So we have 17 point defects in crystals that contain boron. For each, the table shows the change in volume per atom and distance to the site's neighbours, calculated with SevenNet-l3i5. The code was SevenNet.

```
crystal	crystal structure	defect	change in volume (%)	mean distance to neighbours (Å)
RbNa2BO3	Pmmn	8.33% H	3.8	1.2973
Ca3LiMgB3N6	R-3m	O-doped, cell of 28 atoms	0.7	1.3127
GaBO3	R-3c	4.17% N	0.2	1.4375
BPO4	I-4	Si-doped, cell of 30 atoms	2.6	1.6294
AlBN2	P3m1	Be-doped, cell of 36 atoms	1.6	1.6350
B3PC6N2	P1	O-doped, cell of 48 atoms	0.7	1.7680
NbB2	P6/mmm	6.25% C, +1.2% biaxial strain in the (0001) plane	-0.4	1.7697
B2PN	P-4m2	25% Si	14.2	1.9919
BP	wurtzite	As-doped, cell of 36 atoms	0.8	2.0617
Ni20Sn3B6	Fm-3m	Fe-doped, cell of 29 atoms	0.2	2.0838
FeNiB2	Amm2	Co-doped, cell of 24 atoms	-0.6	2.1150
BAsC2	Pmm2	25% O, +1% biaxial strain in the (100) plane	14.9	2.1740
FeCo3B4	Pm	Ga-doped, cell of 32 atoms	2.1	2.2525
Fe2CoNiB4	Pm	25% Ga	2.8	2.2835
HfB2	P6/mmm	Ta-doped, cell of 24 atoms	-1.0	2.4910
NaMgBO3	C2/c	Pb-doped, cell of 36 atoms	4.8	2.6449
W2B	I4/mcm	Re-doped, cell of 24 atoms	-0.2	2.7759
```

In this set of crystals, the distance to the site's neighbours and the change in volume per atom don't show a clear connection. For the change in volume per atom, the two ends are BAsC2 with 25% O at 14.9 % and Ta-doped HfB2 at -1.0 %.